# Maximum zone-centre phonon frequency without LO shift and elastic constant C44 computed for crystals of space group R3m

Table 1 gives calculated values of maximum zone-centre phonon frequency without LO shift and elastic constant C44 for 11 crystals of space group R3m. The calculations used PET-OMat-S and were run in UPET 0.3.1. Such results say nothing about whether each crystal can actually be made. Some of the crystals have so far been described only on paper.

```
crystal,"max. phonon at Γ, no LO shift (cm⁻¹)",C44 (GPa)
TiVSi,478.44,10
Mg5TeSe2S2,374.48,13
Al5Sb3AsP,411.76,28
Ga3In2As4P,312.58,28
V2NiPtSi2,333.42,52
CuPtSeO,527.69,54
TiTaNb2Ni8,389.40,81
ZrNbMoC2,607.34,82
TiNbWC2,617.61,115
Ta2AlC,655.12,127
HfTi4CN4,647.59,171
```

The elastic constant C44 ranges from 10 GPa for TiVSi to 171 GPa for HfTi4CN4. Crystals with a higher maximum zone-centre phonon frequency without LO shift tend to have a higher elastic constant C44. TiVSi runs against this tendency when compared with V2NiPtSi2. Its maximum zone-centre phonon frequency without LO shift is higher, with 478.44 cm⁻¹ as opposed to 333.42 cm⁻¹. Its elastic constant C44, however, is lower, with 10 GPa as opposed to 52 GPa. Averaged over the 4 crystals that contain carbon, the elastic constant C44 is 124 GPa. For the rest of the table the mean is 38 GPa.